Crystals that contain fluorine compared by c/a ratio, density and band gap

This table brings together 9 crystals that contain fluorine and their c/a ratio, density and band gap. The numbers come from PBEsol calculations run in the unnamed plane-wave code.

| crystal | structure | c/a | density (g/cm³) | band gap (eV) |
|---|---|---|---|---|
| TaO2F | P4_2/mmc | 1.955 | 6.4 | 2.1 |
| BaF2 | P6_3/mmc | 1.376 | 5.9 | 6.0 |
| BaCuSF | P4/nmm | 2.221 | 5.7 | 1.5 |
| YOF | P4/nmm | 1.423 | 5.2 | 5.0 |
| CuF2 | rutile | 0.664 | 5.0 | 0.0 |
| WOF4 | I4 | 0.546 | 4.5 | 4.7 |
| MgF2 | rutile | 0.660 | 3.1 | 6.9 |
| CaSnF6 | R-3 | 2.492 | 3.1 | 5.7 |
| CaMnF6 | R-3 | 2.628 | 3.0 | 3.2 |

Knowing the c/a ratio of a crystal here tells you little about its band gap. The c/a ratio ranges from 0.546 for WOF4 up to 2.628 for CaMnF6. The c/a ratio of CuF2, 0.664, is very close to that of MgF2, 0.660. Their band gap is not: 0.0 eV for CuF2 and 6.9 eV for MgF2.